Each row of the table is one of 8 point defects in crystals that contain oxygen. The gap between filled and empty levels and maximum atomic spin moment are given for each. The calculations used r2SCAN and were run in GPAW.

| crystal | crystal structure | defect | gap between filled and empty levels (eV) | max. spin moment of an atom (μB) |
|---|---|---|---|---|
| Mn3O4 | I4_1/amd | 8.33% Zn | 0.625 | 4.35 |
| Zr3TiO8 | I-42m | Y-doped, cell of 24 atoms | 0.000 | 0.10 |
| KNbO3 | R3m | Ti-doped, cell of 35 atoms | 0.000 | 0.06 |
| BPO4 | I-4 | 12.5% Zn | 0.354 | 0.14 |
| ZrHf3O8 | I-42m | V-doped, cell of 24 atoms | 0.604 | 0.95 |
| Ba6Ni5O15 | R32 | Pt-doped, cell of 26 atoms | 0.680 | 1.64 |
| ZnO | wurtzite | Ag-doped, cell of 36 atoms | 0.000 | 0.27 |
| Fe3PO7 | R3m | P-on-Fe antisite, cell of 33 atoms | 0.034 | 4.07 |

A rough rule holds in this set. A larger gap between filled and empty levels tends to come with a larger maximum atomic spin moment. Treat it as a tendency only. Not every pair follows the trend. For V-doped ZrHf3O8 the gap between filled and empty levels is 0.604 eV and the maximum atomic spin moment is 0.95 μB. For the P-on-Fe antisite in Fe3PO7 they are 0.034 eV and 4.07 μB. So V-doped ZrHf3O8 has the larger gap between filled and empty levels, but its maximum atomic spin moment is smaller.